### Crystals that contain aluminium: minimum direct gaps

For 16 crystals that contain aluminium, minimum direct gaps were computed with GPAW 26.7.0 at the PBE level and are collected below. Before the present calculations, each structure was relaxed with rev-vdW-DF2. The mean atomic mass is not a calculated result but follows from the formula.

\begin{tabular}{lrrr}
\hline
crystal & structure & minimum direct gap (eV) & mean atomic mass (u) \\
\hline
AlB7N8 & Amm2 & 3.1 & 13.4 \\
AlB3N4 & Pmm2 & 2.6 & 14.4 \\
AlBN2 & P-3m1 & 2.0 & 16.5 \\
AlBN2 & P-6m2 & 2.9 & 16.5 \\
AlBN2 & Pmma & 2.8 & 16.5 \\
AlBN2 & P-62m & 2.6 & 16.5 \\
AlN & P6\_3/mmc & 2.6 & 20.5 \\
Al3GaB2N6 & Cm & 2.1 & 21.4 \\
AlB3P4 & Pmm2 & 1.0 & 22.9 \\
YAl3B2N6 & Cm & 1.0 & 23.0 \\
Al2PN & P-6m2 & 0.9 & 24.7 \\
Al3InB2N6 & Cm & 1.1 & 25.1 \\
AlP & P6\_3/mmc & 1.1 & 29.0 \\
GaAlN2 & Pmma & 2.0 & 31.2 \\
InAlN2 & Pmma & 0.7 & 42.5 \\
AlB3As4 & Pmm2 & 1.0 & 44.9 \\
\hline
\end{tabular}

Among all entries, AlB7N8 has the largest minimum direct gap at 3.1 eV, while InAlN2 has the smallest at 0.7 eV. The data show a tendency for mean atomic mass to be lower where minimum direct gap is larger.

For GaAlN2 and AlB3P4, the trend is reversed: 2.0 eV against 1.0 eV in minimum direct gap, but 31.2 u against 22.9 u in mean atomic mass, so the mean atomic mass of GaAlN2 is higher. Crystals that contain phosphorus (3 in total) have a mean minimum direct gap of 1.0 eV, against 2.0 eV for the others.